# Density and volume per atom of crystals of three elements

Calculated values of density and volume per atom for 11 crystals of three elements follow. Method: PET-MAD-S 1.6+D3(BJ). Program: UPET.

| crystal | structure | density (g/cm³) | volume per atom (Å³) |
|---|---|---|---|
| IClF6 | Cm | 3.682 | 15.58 |
| ZrSnS4 | P-4m2 | 4.010 | 23.34 |
| Rb2TeBr6 | Fm-3m | 4.185 | 34.30 |
| Ga5As2P3 | R3m | 4.700 | 20.89 |
| ZnCd2Te3 | Imm2 | 5.790 | 32.17 |
| MoSeS | Pm | 5.931 | 19.31 |
| HgPSe3 | C2/m | 6.149 | 25.30 |
| MgHg4S5 | I-4 | 6.550 | 25.02 |
| HfSnO4 | Cmmm | 8.162 | 12.25 |
| WSeS | Pm | 8.436 | 19.35 |
| ZrPtGe | half-Heusler | 10.273 | 19.34 |

Of these crystals, ZrPtGe has the highest density, at 10.273 g/cm³, and IClF6 the lowest density, at 3.682 g/cm³. The density and the volume per atom show no clear relation in this table. Mean atomic mass in u, divided by volume per atom in Å³ and multiplied by 1.6605, gives the density in g/cm³.